### Sheets that contain copper compared by electron affinity, ionisation energy and minimum direct gap

For 8 sheets that contain copper, the table gives the electron affinity, ionisation energy and minimum direct gap as calculated with PBE in GPAW.

| crystal | electron affinity (eV) | ionisation energy (eV) | minimum direct gap (eV) |
|---|---|---|---|
| CuInS2 | 4.556 | 5.7 | 1.12 |
| InCuTe2 | 4.033 | 4.7 | 0.66 |
| CuAuBr2O4 | 5.794 | 6.5 | 0.74 |
| LiCuBr2 | 3.163 | 5.5 | 2.31 |
| CuAgI2 | 3.408 | 5.1 | 1.71 |
| CuAuCl2O4 | 5.949 | 6.8 | 0.89 |
| InCuSe2 | 4.246 | 5.2 | 0.99 |
| CuAuO4F2 | 5.880 | 7.0 | 1.11 |

A larger electron affinity largely goes together with a higher ionisation energy, though not for every pair of crystals. The tendency does not hold for InCuTe2 and LiCuBr2. With an electron affinity of 4.033 eV, InCuTe2 exceeds LiCuBr2 (3.163 eV) in this respect, but its ionisation energy of 4.7 eV is lower than that of LiCuBr2, which is 5.5 eV. Averaged over the 3 crystals that contain oxygen, the ionisation energy is 6.8 eV, compared with 5.2 eV for the rest.